## Computed values of mean nearest-neighbour distance, minimum optical phonon frequency and maximum zone-centre phonon frequency without LO shift, crystals of two elements

Listed below are the mean nearest-neighbour distance, minimum optical phonon frequency and maximum zone-centre phonon frequency without LO shift of 10 crystals of two elements, as calculated with LDA in CP2K 2026.2.

| crystal | mean nearest-neighbour distance (Å) | min. optical phonon at Γ (cm⁻¹) | max. phonon at Γ, no LO shift (cm⁻¹) |
|---|---|---|---|
| ZnO (wurtzite) | 1.95 | 87 | 549.83 |
| ZrH (P4_2/mmc) | 2.01 | 143 | 1374.21 |
| BSb (P6_3/mmc) | 2.12 | -84 | 731.89 |
| GaS (R-3m) | 2.32 | 75 | 368.39 |
| SiGe4 (I-4m2) | 2.40 | 67 | 405.71 |
| Ge5Pb (I-4m2) | 2.48 | 47 | 266.01 |
| MoSi2 (P6_222) | 2.54 | 200 | 421.84 |
| TiAl (P4/nmm) | 2.77 | 92 | 282.38 |
| Al3Cd5 (F222) | 2.84 | 39 | 236.92 |
| In2Sn (antifluorite) | 3.04 | 93 | 106.99 |

The largest mean nearest-neighbour distance in the table belongs to In2Sn, with 3.04 Å, and the smallest to ZnO, with 1.95 Å. Crystals with a higher maximum zone-centre phonon frequency without LO shift mostly have a smaller mean nearest-neighbour distance. This does not hold for MoSi2 and GaS. The maximum zone-centre phonon frequency without LO shift of MoSi2 is higher (421.84 cm⁻¹ against 368.39 cm⁻¹), but its mean nearest-neighbour distance of 2.54 Å is larger than the 2.32 Å of GaS. A negative number in the phonon table stands for an imaginary frequency. It tells us that the structure is not stable in this form.